For 13 crystals of four elements, we calculated the density of states near the Fermi level, net spin moment per atom and degree of spin polarisation near the Fermi level with LDA in SIESTA, and the results are collected below. Before these calculations, all structures had been relaxed using PBE. The mean atomic mass is not a calculated result. It follows directly from the chemical formula.

```
crystal              DOS within 0.2 eV of the Fermi level (states/eV per atom)  net moment per atom (μB)  degree of spin polarisation (%)  mean atomic mass (u)
CoAgSnSb (Pmn2_1)                                                        0.681                     0.027                                8                 101.8
HfTiCrN3 (P3m1)                                                          0.418                     0.326                                9                  53.4
Sc3MnBC3 (Cm)                                                            0.569                     0.202                               12                  29.6
CoPdPtRu (Pmmm)                                                          1.678                     0.613                               13                 115.4
Sc3FeBC3 (Cm)                                                            0.542                     0.116                               14                  29.7
SrRu2PbO6 (I-42m)                                                        0.674                     0.283                               22                  59.3
MnCoPdPt (Pmmm)                                                          1.317                     1.442                               32                 103.8
FeCoNi2B2 (Fmm2)                                                         0.979                     0.470                               36                  42.3
FeAgSnSb (Pmn2_1)                                                        0.859                     0.510                               43                 101.0
MnCo2RuSn2 (P-3m1)                                                       0.498                     0.864                               50                  85.2
FeNi3Pd3Pt (P-4m2)                                                       1.320                     0.788                               66                  93.3
CoNiPdPt (Pmmm)                                                          1.554                     0.837                               70                 104.8
Sc2Mn2N3Cl3 (P-6m2)                                                      0.189                     0.675                               71                  34.8
```

There is a general tendency here: where the net spin moment per atom is larger, the degree of spin polarisation near the Fermi level is usually higher as well. This does not hold for MnCoPdPt and Sc2Mn2N3Cl3. The net spin moment per atom of MnCoPdPt is larger (1.442 μB against 0.675 μB), but its degree of spin polarisation near the Fermi level of 32 % is lower than the 71 % of Sc2Mn2N3Cl3.